VASP was used to compute the formation energies of 12 crystals of two elements with RPA@r2SCAN. The table collects the results. The crystal structures were relaxed beforehand with a different method, r2SCAN. One column needs no calculation. The mean atomic mass comes straight from the formula.

| crystal | mean atomic mass (u) | formation energy (eV/atom) |
|---|---|---|
| BeTe (NiAs type) | 68.3 | 0.01 |
| GaP (NiAs type) | 50.3 | 0.00 |
| Pd2B (I4/mcm) | 74.5 | −0.08 |
| NbCo2 (cubic Laves) | 70.3 | −0.09 |
| PdSi2 (fluorite) | 54.2 | −0.10 |
| Cr2Al (I4/mmm) | 43.7 | −0.13 |
| VNi2 (Immm) | 56.1 | −0.22 |
| Pt2W (I4/mmm) | 191.3 | −0.22 |
| W2P3 (P-6m2) | 92.1 | −0.37 |
| PtSb (NiAs type) | 158.4 | −0.41 |
| AlNi (C2/m) | 42.8 | −0.53 |
| GaN (wurtzite) | 41.9 | −0.64 |

The formation energy and the mean atomic mass vary here without a clear connection. At the top for formation energy stands BeTe, with 0.01 eV/atom. At the bottom stands GaN, with −0.64 eV/atom.